This memo covers 6 sheets that contain tellurium. Their band gap and electron affinity come from PBE+D3 calculations run in VASP and are given in the table that follows.

```
crystal             form  band gap (eV)  electron affinity (eV)
BiSbTe3     single layer           0.75                    4.38
Bi2Te2Se        3 layers           0.39                    4.72
Cu2Te4BrCl  single layer           0.85                    4.23
Bi2Te3          2 layers           0.51                    4.55
CuTe2Br     single layer           0.87                    4.22
CuTe2Cl     single layer           0.83                    4.22
```

The mean electron affinity is 4.55 eV among the 3 crystals that contain bismuth and 4.22 eV among those that do not. In most rows, a larger band gap is paired with a smaller electron affinity. Treat this as a tendency, not a rule. Cu2Te4BrCl and CuTe2Cl go against this tendency. The band gap of Cu2Te4BrCl (0.85 eV) is larger than that of CuTe2Cl (0.83 eV), yet its electron affinity (4.23 eV) is larger than the electron affinity of CuTe2Cl (4.22 eV).